# Table of densities of states near the Fermi level, crystals that contain sulfur

For 15 crystals that contain sulfur, the densities of states near the Fermi level were calculated with PBEsol in GPAW. The values are given below. Geometries: relaxed earlier with rev-vdW-DF2. Unlike the other columns, the mean atomic mass is fixed by the formula.

| crystal | DOS within 0.2 eV of the Fermi level (states/eV per atom) | mean atomic mass (u) |
|---|---|---|
| FeC2S2N2 (C2/m) | 0.476 | 24.6 |
| FeNiP2S6 (C2) | 0.431 | 36.9 |
| CoSbSO2 (Pmm2) | 0.414 | 49.0 |
| TiMoSnS6 (Cm) | 0.472 | 50.5 |
| CdSiS2 (P-6m2) | 0.211 | 51.2 |
| GeS (NiAs type) | 0.143 | 52.3 |
| Zn4Se3S (Pmm2) | 0.155 | 66.3 |
| ZrWSeS3 (P3m1) | 0.285 | 75.0 |
| ReSnSeS3 (P3m1) | 0.467 | 80.0 |
| PdWSe2S2 (P2/m) | 0.582 | 85.4 |
| TiPt2Se3S3 (P3m1) | 0.183 | 85.7 |
| PdReSe2S2 (P3m1) | 0.586 | 85.8 |
| WSnSe2S2 (P2/m) | 0.409 | 87.4 |
| ReSnSe2S2 (P3m1) | 0.427 | 87.8 |
| ReTeS (P-6m2) | 0.849 | 115.3 |

Of all entries, the density of states near the Fermi level is highest for ReTeS, at 0.849 states/eV per atom, and lowest for GeS, at 0.143 states/eV per atom. The mean atomic mass is of no clear help in judging the density of states near the Fermi level for these crystals.